**Films with (001) faces and their calculated mean nearest-neighbour distance and surface energy**

Listed here are 9 films with (001) faces with their mean nearest-neighbour distance and surface energy, calculated at the MACE-MPA-0 level using MACE.

| crystal | crystal structure | film | mean nearest-neighbour distance (Å) | surface energy (J/m²) |
|---|---|---|---|---|
| Hf2Cd(001) | I4/mmm | 20.6 Å | 3.0776 | 2.52 |
| Al2Cu3(001) | C2/m | 12.7 Å | 2.5243 | 1.40 |
| Ni5Pd(001) | P2/m | 6.1 Å | 2.4920 | 2.33 |
| TiNiSi(001) | Pnma | 10.5 Å | 2.3893 | 2.47 |
| YIn2N3(001) | Immm | 10.0 Å | 2.2889 | 1.62 |
| ZrO2(001) | P2_1/c | 10.6 Å | 2.0263 | 1.10 |
| SnO2(001) | rutile | 4.9 Å | 1.9845 | 1.97 |
| TiO2(001) | I4_1/amd | 12.0 Å | 1.9501 | 0.96 |
| MnMoO4(001) | P2/c | 9.9 Å | 1.8729 | 0.71 |

Where one crystal has a larger mean nearest-neighbour distance than another, its surface energy is in most cases higher too. Al2Cu3(001) does not fit this tendency: its mean nearest-neighbour distance is larger than that of TiNiSi(001) (2.5243 Å against 2.3893 Å), yet its surface energy is lower (1.40 J/m² against 2.47 J/m²).

Among these crystals, the mean nearest-neighbour distance reaches its maximum of 3.0776 Å for Hf2Cd(001) and its minimum of 1.8729 Å for MnMoO4(001). With a mean nearest-neighbour distance of 1.9845 Å, SnO2(001) is close to TiO2(001) at 1.9501 Å. Their surface energies, 1.97 J/m² and 0.96 J/m², are clearly different.